# Calculated bulk modulus and mean nearest-neighbour distance of crystals that contain chlorine

The table below gives the bulk modulus and mean nearest-neighbour distance of 18 crystals that contain chlorine. All values were calculated with PBEsol in the unnamed code.

```
crystal        structure  bulk modulus (GPa)  mean nearest-neighbour distance (Å)
Cs2PtI3Cl           Amm2                   9                                2.787
Cs4ZrGeCl12         R-3m                  11                                2.661
Cs2PtCl5F           I4mm                  11                                2.514
Rb3Cr2Cl9       P6_3/mmc                  13                                2.542
CsClO3               R3m                  15                                1.845
SrNiCl6             R-3m                  18                                2.312
K2Na3Cl5          I4/mmm                  21                                2.812
Cs2InAgBr3Cl3       Cmmm                  25                                2.793
BaSrBiCl          P4/mmm                  29                                3.300
Ca2Cl3F           Pmn2_1                  31                                2.530
Cs2InAgBrCl5        I4mm                  31                                2.788
Cs2AuPCl6         P4/mmm                  31                                2.654
LaBr2Cl               Pm                  33                                2.994
Cd2PCl               R3m                  33                                2.521
La2BrCl5              Pm                  35                                2.928
CoPtCl6              R-3                  41                                2.348
Ca4BrClF6             Pm                  44                                2.356
ScCu2N2Cl          P-6m2                 136                                2.077
```

For this set of crystals, the bulk modulus and the mean nearest-neighbour distance appear to vary independently of each other. Of the crystals in the table, BaSrBiCl has the largest mean nearest-neighbour distance (3.300 Å) and CsClO3 the smallest (1.845 Å).